**Density and mean nearest-neighbour distance in a set of crystals that contain arsenic**

What follows is a table of density and mean nearest-neighbour distance for 14 crystals that contain arsenic, computed with PBE in Quantum ESPRESSO 7.5. Mean atomic mass in the table comes from the formula, not from the calculations.

\begin{tabular}{lrrrr}
\hline
crystal & structure & density (g/cm³) & mean atomic mass (u) & mean nearest-neighbour distance (Å) \\
\hline
TaAs2 & C2/m & 9.976 & 110.26 & 2.625 \\
In5Sb3As2 & R3m & 5.374 & 108.92 & 2.764 \\
Ga3InSb3As & P3m1 & 5.285 & 95.52 & 2.649 \\
InAs & wurtzite & 5.357 & 94.87 & 2.671 \\
SrPd2As2 & P4/nmm & 7.304 & 90.06 & 2.719 \\
Ga3Sb2As & Imm2 & 5.242 & 87.94 & 2.564 \\
GaIn2As3 & Imm2 & 5.255 & 87.35 & 2.557 \\
LiAgSnSbAs & Pmm2 & 5.509 & 86.04 & 2.712 \\
In2AsN & R3m & 5.954 & 79.64 & 2.318 \\
BeGeAsP & R3m & 4.107 & 46.88 & 2.257 \\
Ga8AsN7 & F-43m & 5.800 & 45.67 & 2.015 \\
Al5As2P3 & R3m & 2.863 & 37.77 & 2.406 \\
Li2TaAsO6 & P4/m & 5.747 & 36.57 & 1.974 \\
Mg2As2O7 & C2/m & 3.769 & 28.22 & 1.785 \\
\hline
\end{tabular}

By and large, the mean nearest-neighbour distance is larger for crystals whose mean atomic mass is higher. Against the tendency, TaAs2 and SrPd2As2 stand the other way round in mean nearest-neighbour distance: TaAs2 has the higher mean atomic mass (110.26 u vs. 90.06 u), but a mean nearest-neighbour distance of 2.625 Å, which is smaller than 2.719 Å.

The same thing happens with Ga3InSb3As and LiAgSnSbAs. Although Ga3InSb3As has a higher mean atomic mass (95.52 u vs. 86.04 u), its mean nearest-neighbour distance is smaller, with 2.649 Å for Ga3InSb3As against 2.712 Å for LiAgSnSbAs. Of all entries, In5Sb3As2 shows the largest mean nearest-neighbour distance, 2.764 Å, and Mg2As2O7 the smallest, 1.785 Å.